Table of formation energy and density for crystals of four elements

For 17 crystals of four elements, the formation energy and density were computed with PBEsol using VASP 6.6.1, and the results are given in the table.

\begin{tabular}{lrrr}
\hline
crystal & structure & formation energy (eV/atom) & density (g/cm³) \\
\hline
ZrTaPC & P4/mmm & -0.546 & 9.1 \\
BaSrMo2O6 & Fm-3m & -2.523 & 6.7 \\
Ga4SbAsP2 & Pmm2 & -0.264 & 4.9 \\
ZrAgSiAs & P4/nmm & -0.581 & 7.2 \\
Rb2NbVO6 & Fm-3m & -2.325 & 5.6 \\
KTa2AgO6 & R32 & -2.393 & 8.1 \\
NaAsH4O5 & P2\_1/m & -1.330 & 2.7 \\
Al2Ga2InN5 & R3m & -0.788 & 5.3 \\
BaNi4Si2Pb & P-6m2 & -0.327 & 7.8 \\
LaGe2BiO6 & R-3m & -1.604 & 5.2 \\
Hf2TiNbO8 & Pmmm & -3.226 & 7.4 \\
GaCuSi2O6 & R3 & -2.103 & 5.3 \\
Sn4Te2SeS & C2/m & -0.359 & 6.3 \\
Ba2MgHgO4 & P4/mmm & -2.118 & 6.4 \\
GaIn2As2N & Cm & -0.127 & 6.0 \\
In2Ag2Au3Sb3 & C2/m & 0.030 & 10.2 \\
CoNiRu2Si8 & R3m & -0.440 & 5.5 \\
\hline
\end{tabular}

Of the crystals listed, In2Ag2Au3Sb3 has the highest formation energy, at 0.030 eV/atom, and Hf2TiNbO8 has the lowest, at -3.226 eV/atom. For the crystals listed, the density varies without any clear dependence on the formation energy. For the 8 crystals that contain oxygen, the mean formation energy comes to -2.203 eV/atom, whereas the other crystals average -0.378 eV/atom.

Whether every one of these crystals can actually be made is not settled by such calculations. Some are known only on paper.